# Calculated volume per atom, lattice parameter c and density across crystals of space group I-42d that contain sulfur

This table gathers 10 crystals of space group I-42d that contain sulfur and gives the volume per atom, lattice parameter c and density of each, as PBE predicts them in GPAW.

| crystal | volume per atom (Å³) | c (Å) | density (g/cm³) |
|---|---|---|---|
| CuBS2 | 14.36 | 9.0773 | 4.003 |
| LiAlS2 | 20.25 | 10.2761 | 2.010 |
| HfS2 | 32.51 | 10.4787 | 4.130 |
| NaS2 | 23.34 | 11.9392 | 2.066 |
| GeS2 | 25.37 | 9.1032 | 2.983 |
| CuInS2 | 21.87 | 11.2378 | 4.603 |
| ZnBi2S4 | 26.50 | 8.3120 | 5.474 |
| LiBS2 | 14.97 | 8.2461 | 2.270 |
| InAgS2 | 25.17 | 11.4810 | 4.731 |
| CuBiS2 | 24.92 | 11.5514 | 5.609 |

Between LiBS2, at 8.2461 Å, and NaS2, at 11.9392 Å, lie the lattice parameters c of all the other crystals. Knowing the volume per atom of a crystal here tells us little about its lattice parameter c. With a volume per atom of 25.37 Å³ against 25.17 Å³, GeS2 and InAgS2 look alike, yet their lattice parameters c differ clearly: 9.1032 Å for GeS2, 11.4810 Å for InAgS2.